Table of band gaps for 6 crystals of three elements. The calculations were done in VASP 6.6.1 with B1WC. Structures come from an earlier relaxation with PBEsol. Mean atomic mass comes straight from the formula, not from the calculations.

```
crystal          band gap (eV)  mean atomic mass (u)
Pb8Te7Se (Fmm2)            0.2                   164
SbTeSe (C2/m)              1.0                   109
In3AsP2 (Imm2)             1.0                    80
Ga3AsP2 (Imm2)             2.2                    58
ScTaO4 (Cmmm)              4.0                    48
ScNbO4 (Cmmm)              3.5                    34
```

The band gap runs from 0.2 eV for Pb8Te7Se up to 4.0 eV for ScTaO4. Mean atomic mass and band gap tend to move in opposite directions here: where the mean atomic mass is higher, the band gap is mostly smaller. ScTaO4 and ScNbO4 don't fit this. The mean atomic mass of ScTaO4 is higher (48 u vs. 34 u), but its band gap of 4.0 eV is larger than the 3.5 eV of ScNbO4.